Films with (100) faces: surface energy and mean nearest-neighbour distance

The surface energy and mean nearest-neighbour distance in this table come from MACE-MPA-0 calculations in MACE and cover 12 films with (100) faces.

```
crystal         crystal structure    film  surface energy (J/m²)  mean nearest-neighbour distance (Å)
La2CuO4(100)               I4/mmm   4.0 Å                    0.9                                 2.14
Zr6CN5(100)                  C2/m  14.5 Å                    2.3                                 2.25
AlGaO3(100)                  C2/m   5.9 Å                    0.6                                 1.85
NaCuSe(100)                P4/nmm   4.0 Å                    0.4                                 2.55
Al5Co2(100)                  C2/m   8.4 Å                    1.4                                 2.53
Ni3Sn2(100)                  Pnma   3.5 Å                    1.1                                 2.49
Ta3WN4(100)                  Imm2   7.3 Å                    2.3                                 2.10
CaLi2GeO4(100)              I-42m   5.1 Å                    0.9                                 1.89
AlGa2P3(100)               Cmc2_1  11.6 Å                    0.6                                 2.35
Zr2Si(100)                 I4/mcm  13.1 Å                    2.2                                 2.75
CoNiSi4(100)                 C2/m  12.3 Å                    1.3                                 2.30
Fe5Ni(100)                   Cmmm   8.1 Å                    2.3                                 2.42
```

Between mean nearest-neighbour distance and surface energy there is no clear pattern in this table. Of the entries, 3 contain oxygen. Their mean surface energy is 0.8 J/m², while the other crystals come to 1.5 J/m².